All entries in the table come from PET-OMAD-S calculations in UPET and give the defect formation energy, outward shift of the neighbours and maximum shift of a host atom of 6 point defects in crystals that contain sulfur.

| crystal | crystal structure | defect | defect formation energy (eV) | mean outward shift of neighbours (Å) | max. shift of a host atom (Å) |
|---|---|---|---|---|---|
| MgCdSeS | R3m | S vacancy, cell of 27 atoms | 3.053 | -0.329 | 0.492 |
| Hf3As2S3 | P-62m | As vacancy, cell of 23 atoms | 2.122 | 0.216 | 0.390 |
| Ge2TeS | R3m | S vacancy, cell of 27 atoms | 1.998 | 0.019 | 0.110 |
| CdHgTeS | P-4m2 | Te vacancy (next to 4 Hg), cell of 31 atoms | 1.266 | -0.536 | 3.234 |
| Hg2SeS | P-4m2 | S vacancy, cell of 31 atoms | 1.173 | -0.049 | 0.765 |
| PbS2 | I4/mcm | Pb vacancy, cell of 23 atoms | 0.502 | 0.041 | 0.231 |

Of all entries, the S vacancy in MgCdSeS has the highest defect formation energy, at 3.053 eV, and the Pb vacancy in PbS2 the lowest defect formation energy, at 0.502 eV. The values of defect formation energy scatter without a clear dependence on outward shift of the neighbours.

The energies listed are for neutral defects. Atoms removed or added are exchanged with the pure elements.